# Lattice thermal conductivity at 300 K and volume per atom of crystals of three elements

This table reports calculated lattice thermal conductivity at 300 K and volume per atom for 19 crystals of three elements. The calculations were made with PBEsol in GPAW.

| crystal | structure | lattice thermal conductivity at 300 K (W/(m K)) | volume per atom (Å³) |
|---|---|---|---|
| Rb2PtS2 | Immm | 3.06 | 25.6 |
| Be2TeS | P-4m2 | 50.97 | 18.0 |
| B3BiAs2 | P3m1 | 144.87 | 15.7 |
| KTaO3 | cubic perovskite | 13.74 | 12.7 |
| YNiBi | half-Heusler | 8.42 | 21.7 |
| BaLiBi | P-6m2 | 2.90 | 32.6 |
| CaZn2As2 | P-3m1 | 4.72 | 20.4 |
| CaZn2P2 | P-3m1 | 7.00 | 18.5 |
| Al3BP4 | P-43m | 65.29 | 18.0 |
| AlBN2 | Pmc2_1 | 70.70 | 8.1 |
| CdAs2O6 | P-31m | 9.99 | 11.2 |
| NaLi2Sb | Heusler | 3.62 | 19.5 |
| MgAl2O4 | spinel | 34.88 | 9.6 |
| SiGeO4 | P-42_1m | 35.79 | 8.7 |
| TiGeO4 | I-4m2 | 21.63 | 11.1 |
| MgGeN2 | P3m1 | 57.92 | 12.0 |
| BNO4 | I-4 | 73.91 | 8.0 |
| TiSnC2 | P-4m2 | 60.65 | 14.4 |
| TiPdGe | half-Heusler | 29.36 | 17.0 |

Where one crystal has a higher lattice thermal conductivity at 300 K than another, its volume per atom is in most cases smaller. The tendency does not hold for B3BiAs2 and SiGeO4. The lattice thermal conductivity at 300 K is 144.87 W/(m K) for B3BiAs2 and 35.79 W/(m K) for SiGeO4, so it is higher for B3BiAs2, whereas the volume per atom of B3BiAs2 (15.7 Å³) is larger than that of SiGeO4 (8.7 Å³).

Another case I found runs against the trend as well. For Al3BP4 the lattice thermal conductivity at 300 K is 65.29 W/(m K) and for TiGeO4 it is 21.63 W/(m K), so Al3BP4 has the higher lattice thermal conductivity at 300 K. Even so, the volume per atom of Al3BP4, 18.0 Å³, is larger than that of TiGeO4, 11.1 Å³. At 144.87 W/(m K), the lattice thermal conductivity at 300 K of B3BiAs2 is the highest in the set. The lowest lattice thermal conductivity at 300 K belongs to BaLiBi, with 2.90 W/(m K). The 4 crystals that contain boron have a mean lattice thermal conductivity at 300 K of 88.69 W/(m K), and the others one of 22.98 W/(m K).